Results for crystals of four elements: formation energy, volume per atom, longitudinal speed of sound and elastic constant C44

The table lists the formation energy, volume per atom, longitudinal speed of sound and elastic constant C44 of 16 crystals of four elements, calculated with SevenNet-l3i5 in SevenNet 0.13.0.

```
crystal     structure  formation energy (eV/atom)  volume per atom (Å³)  longitudinal speed of sound (km/s)  C44 (GPa)
TiVCN          P4/mmm                       −1.03                   9.4                                 9.5     116.58
TiTa2Mo2C5     I4/mmm                       −0.43                  10.7                                 6.7      79.53
NbMoCN         P4/mmm                       −0.36                  10.8                                 7.1      36.02
Zr3HfTi2N6      P-3m1                       −1.71                  11.3                                 7.4     150.99
Zr2NbCN2         I4mm                       −1.23                  12.1                                 7.6      96.86
ZrHfCN         P4/mmm                       −1.42                  12.4                                 6.8     129.64
Sr2CaRu3O9     P4/mmm                       −1.70                  12.5                                 6.1      50.57
Si5GeSnC5        P3m1                        0.14                  12.8                                 7.9      62.97
CaSc2ZrO6          R3                       −3.37                  12.9                                 7.6      64.64
HfTiPb2O6       Fm-3m                       −2.42                  13.4                                 5.2      42.51
BaTaNO2        P4/mmm                       −2.31                  14.2                                 6.2     110.03
TiCo2RuSi8     P4/mmm                       −0.39                  14.4                                 6.3      73.10
BaSrZr2O6      P4/mmm                       −3.21                  15.1                                 6.9      70.38
YIn2BiO6        P-3m1                       −1.95                  15.2                                 5.4      57.76
AlGa4SbAs4      I-4m2                       −0.33                  24.9                                 4.4      33.46
TlBiSeS        P4/mmm                       −0.24                  27.6                                 3.0      10.82
```

The longitudinal speed of sound ranges from 3.0 km/s for TlBiSeS to 9.5 km/s for TiVCN. Crystals with a larger volume per atom tend to have a lower longitudinal speed of sound. Si5GeSnC5 and TiTa2Mo2C5 depart from this. Si5GeSnC5 has the larger volume per atom (12.8 Å³ against 10.7 Å³), yet its longitudinal speed of sound is higher (7.9 km/s against 6.7 km/s). BaSrZr2O6 and Sr2CaRu3O9 form a further exception. Although BaSrZr2O6 has a larger volume per atom (15.1 Å³, compared with 12.5 Å³ for Sr2CaRu3O9), its longitudinal speed of sound is higher: 6.9 km/s, compared with 6.1 km/s. Crystals that contain carbon, 6 in number, show a mean longitudinal speed of sound of 7.6 km/s, while the others show 5.8 km/s.